The values below are calculated with WC in FLEUR and cover the Fermi velocity and density of states near the Fermi level of 12 crystals with the Heusler structure. We use crystal structures that were previously relaxed with PBE. The calculations do not produce the mean atomic mass, which follows from the chemical formula.

```
crystal,mean Fermi velocity (×10⁵ m/s),mean atomic mass (u),DOS within 0.2 eV of the Fermi level (states/eV per atom)
Sr2LaIn,2.259,107,1.5
GaNi2Ru,1.561,72,1.5
Zn2RhRu,3.220,84,1.4
TiCr2Mo,4.198,62,1.0
AlFe2W,1.849,81,0.8
AlOs2W,3.346,148,0.7
TiAl2Pt,2.845,74,0.7
NaLi2Pb,6.340,61,0.4
TaZn2Ru,4.929,103,0.4
TiRe2Mo,4.098,129,0.4
Mg2ZnPd,11.062,55,0.3
Li2MgPb,8.375,61,0.3
```

The data show a broad trend in which the density of states near the Fermi level is lower where the Fermi velocity is higher. Compared with TiAl2Pt, TiCr2Mo has a higher Fermi velocity (4.198 ×10⁵ m/s against 2.845 ×10⁵ m/s) but a higher density of states near the Fermi level (1.0 states/eV per atom against 0.7 states/eV per atom), contrary to the trend.

The 3 crystals that contain zinc have a mean Fermi velocity of 6.404 ×10⁵ m/s, and the others one of 3.875 ×10⁵ m/s. Of all crystals listed, Mg2ZnPd shows the highest Fermi velocity, at 11.062 ×10⁵ m/s, while GaNi2Ru shows the lowest, at 1.561 ×10⁵ m/s.